What you see in the table are the electron affinity and band gap of 16 films that contain indium, calculated with PBE using Quantum ESPRESSO.

```
crystal	crystal structure	film	electron affinity (eV)	band gap (eV)
GaInS3(10-10)	R32	5.6 Å	4.44	1.924
InAuTe2(11-20)	R3m	4.6 Å	3.84	1.489
In2O3(0001)	–	10 Å, In at the surface	5.02	1.361
InAlN2(11-20)	P3m1	6.7 Å	4.30	1.106
In2AsP(110)	–	8 Å, As at the surface	3.89	1.055
InP(110)	zinc blende	10.5 Å	4.14	1.038
AlIn4P5(100)	I-4	13.9 Å	3.36	1.021
GaInP2(11-20)	R3m	6.1 Å	4.68	0.639
InAs(110)	zinc blende	13.1 Å	4.36	0.482
Ga2In2SbAsN2(11-20)	–	8 Å, Sb at the surface	4.42	0.420
GaIn2N3(100)	Cmc2_1	15.6 Å	4.76	0.414
InN(110)	zinc blende	10.7 Å	4.80	0.413
In3SbP2(110)	–	13 Å, Sb at the surface	3.91	0.380
In2B2SbP3(11-20)	–	7 Å, Sb at the surface	4.24	0.364
GaInAsN(11-20)	–	7 Å, As at the surface	4.38	0.209
InCuO2(11-20)	R-3m	8.4 Å	4.37	0.200
```

If you look for a relation between the electron affinity and the band gap here, you won't find a clear one.